**Computed mean nearest-neighbour distance, Young's modulus and transverse speed of sound of crystals that contain sulfur**

Here you find 10 crystals that contain sulfur. For each of them, the mean nearest-neighbour distance, Young's modulus and transverse speed of sound were calculated with PBEsol in the unnamed code, and the table shows the results.

```json
[
  {"crystal": "Zn4Te2SeS (P2/m)", "mean nearest-neighbour distance (Å)": 2.643, "Young's modulus (GPa)": 85.55, "transverse speed of sound (km/s)": 2.2},
  {"crystal": "Cd6SeS5 (Cm)", "mean nearest-neighbour distance (Å)": 2.529, "Young's modulus (GPa)": 47.21, "transverse speed of sound (km/s)": 1.9},
  {"crystal": "Zn3HgSeS3 (R3m)", "mean nearest-neighbour distance (Å)": 2.372, "Young's modulus (GPa)": 70.91, "transverse speed of sound (km/s)": 2.2},
  {"crystal": "BaTiS4 (C2/c)", "mean nearest-neighbour distance (Å)": 2.319, "Young's modulus (GPa)": 33.66, "transverse speed of sound (km/s)": 2.0},
  {"crystal": "Pb6Te4SeS (Cmmm)", "mean nearest-neighbour distance (Å)": 3.068, "Young's modulus (GPa)": 68.16, "transverse speed of sound (km/s)": 1.8},
  {"crystal": "Sc6As2S (C2/m)", "mean nearest-neighbour distance (Å)": 2.608, "Young's modulus (GPa)": 130.47, "transverse speed of sound (km/s)": 3.5},
  {"crystal": "Sn4Se7S (R3m)", "mean nearest-neighbour distance (Å)": 2.671, "Young's modulus (GPa)": 54.19, "transverse speed of sound (km/s)": 2.0},
  {"crystal": "ZnCuAgGeS4 (I-4)", "mean nearest-neighbour distance (Å)": 2.297, "Young's modulus (GPa)": 73.84, "transverse speed of sound (km/s)": 2.4},
  {"crystal": "Na2Al2SeS3 (C2)", "mean nearest-neighbour distance (Å)": 2.399, "Young's modulus (GPa)": 30.17, "transverse speed of sound (km/s)": 2.1},
  {"crystal": "Bi2SeS2 (Pnma)", "mean nearest-neighbour distance (Å)": 2.699, "Young's modulus (GPa)": 36.86, "transverse speed of sound (km/s)": 1.4}
]
```

The highest Young's modulus in the table belongs to Sc6As2S and the lowest Young's modulus to Na2Al2SeS3. If you compare the Young's modulus and the transverse speed of sound column, you will see that a higher Young's modulus mostly goes with a higher transverse speed of sound. One exception is Pb6Te4SeS, whose Young's modulus of 68.16 GPa is higher than the 30.17 GPa of Na2Al2SeS3, whilst its transverse speed of sound, 1.8 km/s, is lower than 2.1 km/s. Calculations of this kind do not tell us whether all of these crystals can be made. Some of them exist only on paper.